This table holds work function and density of states near the Fermi level for 8 films with (001) faces. The calculations used PBEsol as implemented in Quantum ESPRESSO.

```
crystal          crystal structure                     film  work function (eV)  DOS within 0.2 eV of the Fermi level (states/eV per atom)
CoPd(001)                     C2/m                   13.1 Å               4.870                                                       1.21
Fe(001)                        fcc                   10.2 Å               4.902                                                       1.16
W2Mo(001)                   I4/mmm                    9.4 Å               4.263                                                       1.03
Ta(001)                          –  13 Å, Ta at the surface               3.919                                                       0.96
CuSe2(001)                    Pa-3                    9.1 Å               5.086                                                       0.66
Sn(001)                          –   9 Å, Sn at the surface               4.040                                                       0.55
Zr2Ti3Si10(001)                  –  11 Å, Zr at the surface               3.399                                                       0.48
CuSn(001)                        –   7 Å, Sn at the surface               3.790                                                       0.29
```

Where the work function is larger, the density of states near the Fermi level is usually higher too. Compare CuSe2(001) and CoPd(001). CuSe2(001) has a larger work function (5.086 eV, against 4.870 eV for CoPd(001)), but a lower density of states near the Fermi level (0.66 states/eV per atom, against 1.21 states/eV per atom). Across the table, the density of states near the Fermi level ranges from 0.29 states/eV per atom for CuSn(001) to 1.21 states/eV per atom for CoPd(001).